The following table reports calculated values of the density and volume per atom for 12 crystals of two elements, obtained at the PBEint level in GPAW 26.7.0. Mean atomic masses are included for reference and follow from the formulas rather than from any calculation.

| crystal | structure | density (g/cm³) | volume per atom (Å³) | mean atomic mass (u) |
|---|---|---|---|---|
| HfTe2 | CdI2 type | 8.2 | 29.45 | 145 |
| SnSb | rock salt | 7.1 | 28.20 | 120 |
| CuO | NiAs type | 7.0 | 9.45 | 40 |
| SnO2 | P4_2/mnm | 6.8 | 12.24 | 50 |
| MoSe2 | P6_3/mmc | 6.6 | 21.36 | 85 |
| SnSe2 | CdI2 type | 5.4 | 28.59 | 92 |
| TiSe2 | CdI2 type | 5.3 | 21.39 | 69 |
| ZnS | wurtzite | 4.1 | 19.58 | 49 |
| GaP | wurtzite | 4.0 | 20.82 | 50 |
| MnS | wurtzite | 3.3 | 21.93 | 43 |
| SiC | wurtzite | 3.2 | 10.47 | 20 |
| LiF | rock salt | 2.6 | 8.17 | 13 |

In most of these crystals a higher mean atomic mass is matched by a higher density, although this holds as a tendency rather than a rule. One departure from the trend concerns TiSe2 and CuO. Although the mean atomic mass of TiSe2 is higher, at 69 u compared with 40 u, its density is lower, 5.3 g/cm³ against 7.0 g/cm³. Although its atoms are heavier, TiSe2 is the less dense of the two, because they take up more room, with a volume per atom of 21.39 Å³ against 9.45 Å³ for CuO. Of the crystals in the table, HfTe2 has the highest density, at 8.2 g/cm³, while LiF has the lowest, at 2.6 g/cm³.